This table covers 7 crystals of space group R3m that contain sulfur. It gives their Poisson's ratio, maximum zone-centre phonon frequency without LO shift and longitudinal speed of sound, calculated with PET-OMAD-S. The program was UPET 0.3.1. The mean atomic mass is not a calculated result. It follows from the formula.

| crystal | Poisson's ratio | max. phonon at Γ, no LO shift (cm⁻¹) | longitudinal speed of sound (km/s) | mean atomic mass (u) |
|---|---|---|---|---|
| NaMoSO | 0.2829 | 497 | 5.61 | 41.75 |
| MgZn3HgS5 | 0.3366 | 392 | 4.64 | 58.13 |
| MgZnSeS | 0.3334 | 346 | 4.81 | 50.18 |
| ZnGa4As4S | 0.2631 | 335 | 4.73 | 67.60 |
| MgCd3SeS3 | 0.3716 | 327 | 4.18 | 67.09 |
| CdHgS2 | 0.3783 | 290 | 3.58 | 94.28 |
| AgSbSeS | 0.3619 | 211 | 3.84 | 85.17 |

There is a negative tendency. Where the longitudinal speed of sound is higher, the mean atomic mass is mostly lower. An exception: ZnGa4As4S has a higher longitudinal speed of sound than MgZn3HgS5 (4.73 km/s against 4.64 km/s). Its mean atomic mass is higher all the same (67.60 u against 58.13 u). Of all entries, NaMoSO has the highest longitudinal speed of sound: 5.61 km/s. At the other end is CdHgS2, with 3.58 km/s.